**Point defects in crystals that contain calcium and their calculated maximum gap near the Fermi level and maximum atomic spin moment**

For 8 point defects in crystals that contain calcium, the maximum gap near the Fermi level and maximum atomic spin moment were calculated with LDA using VASP, and the results are collected in the table below. Prior to these calculations, the crystal structures were relaxed with r2SCAN.

\begin{tabular}{lrrrr}
\hline
crystal & crystal structure & defect & max. gap near the Fermi level (eV) & max. spin moment of an atom (μB) \\
\hline
CaCl2O4 & – & Ca vacancy, sheet, cell of 27 atoms & 2.787 & 0.1 \\
CaMoO4 & I4\_1/a & V-doped, cell of 48 atoms & 3.201 & 0.2 \\
CaGe2O5 & Pbam & In-doped, cell of 32 atoms & 2.644 & 0.2 \\
CaWO4 & I4\_1/a & 12.5\% Bi & 3.627 & 0.2 \\
CaO & rock salt & As-doped, cell of 32 atoms & 2.159 & 0.3 \\
CaCdC2O6 & R-3 & Ag-doped, cell of 40 atoms & 2.863 & 0.4 \\
CaSO4 & Cmcm & In-doped, cell of 48 atoms & 3.502 & 0.5 \\
Ca2NbBiO6 & Amm2 & W-doped, cell of 40 atoms & 2.202 & 0.5 \\
\hline
\end{tabular}

For the crystals considered here, the maximum atomic spin moment and the maximum gap near the Fermi level vary largely independently of each other.